The densities of 10 crystals of the CsCl type are tabulated below. I obtained them from calculations with rSCAN, carried out in GPAW. I derived the mean atomic mass from each formula. It is not an output of the calculations.

| crystal | density (g/cm³) | mean atomic mass (u) |
|---|---|---|
| VMo | 8.540 | 73.45 |
| AgPb | 11.007 | 157.53 |
| TaMo | 13.831 | 138.45 |
| NbMo | 9.442 | 94.43 |
| MgO | 3.708 | 20.15 |
| AuPt | 19.639 | 196.03 |
| HfOs | 17.954 | 184.36 |
| AgAu | 14.338 | 152.42 |
| FeMo | 9.172 | 75.90 |
| VCr | 7.031 | 51.47 |

The data show a positive link between mean atomic mass and density, although some crystals may not follow it. One exception is AgPb: its mean atomic mass is higher than that of TaMo (157.53 u against 138.45 u), yet its density is lower (11.007 g/cm³ against 13.831 g/cm³). The atoms of AgPb are heavier than those of TaMo, yet AgPb is less dense. Each atom takes up more room (23.765 Å³ against 16.622 Å³), and that explains it. The series VMo 8.540 g/cm³, NbMo 9.442 g/cm³, TaMo 13.831 g/cm³ changes one element down a group of the periodic table, and each step raises the density. No crystal in the table exceeds AuPt in density (19.639 g/cm³), and none falls below MgO (3.708 g/cm³).